## Crystals of space group C2/m that contain nitrogen: Young's modulus and Poisson's ratio

The following table reports calculated Young's modulus and Poisson's ratio for 10 crystals of space group C2/m that contain nitrogen. The calculations were made with PET-OMAD-S, and UPET was used throughout.

<table>
<tr><th>crystal</th><th>Young's modulus (GPa)</th><th>Poisson's ratio</th></tr>
<tr><td>Zr2HfTi3N6</td><td>377.4</td><td>0.2604</td></tr>
<tr><td>YAl2GaN4</td><td>303.6</td><td>0.2435</td></tr>
<tr><td>YScIn2N4</td><td>230.9</td><td>0.2776</td></tr>
<tr><td>ScAlInN3</td><td>299.4</td><td>0.2472</td></tr>
<tr><td>Sc2Ga2InN5</td><td>274.7</td><td>0.2646</td></tr>
<tr><td>HfMoN2</td><td>412.4</td><td>0.2553</td></tr>
<tr><td>Sc2Al2InN5</td><td>343.7</td><td>0.2211</td></tr>
<tr><td>HfWN2</td><td>437.5</td><td>0.2519</td></tr>
<tr><td>WMo5N6</td><td>509.7</td><td>0.2588</td></tr>
<tr><td>Nb8CN7</td><td>426.9</td><td>0.2595</td></tr>
</table>

The values of the Poisson's ratio and those of the Young's modulus vary independently of one another, as far as this table shows. Of the crystals listed, 4 contain indium. Their mean Young's modulus is 287.2 GPa, compared with 411.2 GPa for the others. At the upper end of the range in Young's modulus stands WMo5N6, with 509.7 GPa. At the lower end stands YScIn2N4, with 230.9 GPa.